### Formation energy and lattice parameter a for crystals of space group P4/nmm

For 8 crystals of space group P4/nmm I ran revPBE calculations in SIESTA. The table shows the resulting formation energy and lattice parameter a. The mean atomic mass column comes straight from the chemical formula, not from the calculations.

```
crystal	mean atomic mass (u)	formation energy (eV/atom)	a (Å)
BaCuOF	59	-2.08	3.8734
LaCuSbO	85	-1.59	4.1839
TiAg	78	-0.05	3.2691
SrCuOF	47	-2.12	3.6966
TiNi	53	-0.29	3.1088
TiGe	60	-0.39	3.5950
TiCu	56	-0.13	3.1324
CuPbOF	76	-1.07	3.8154
```

- The lattice parameter a ranges from 3.1088 Å for TiNi up to 4.1839 Å for LaCuSbO.
- I see a tendency for a larger lattice parameter a to come with a lower formation energy, with a few entries that don't follow it.
- I'd point to LaCuSbO and SrCuOF as one exception. The lattice parameter a is 4.1839 Å for LaCuSbO and 3.6966 Å for SrCuOF, while the formation energy is −1.59 eV/atom for LaCuSbO and −2.12 eV/atom for SrCuOF, so the formation energy of LaCuSbO is higher despite its larger lattice parameter a.
- TiAg and TiNi break the trend as well. TiAg has the larger lattice parameter a of the two (3.2691 Å vs. 3.1088 Å), but its formation energy of −0.05 eV/atom is higher than the −0.29 eV/atom I get for TiNi.
- Averaged over the 4 crystals that contain oxygen, the lattice parameter a is 3.8923 Å. For the rest it is 3.2763 Å.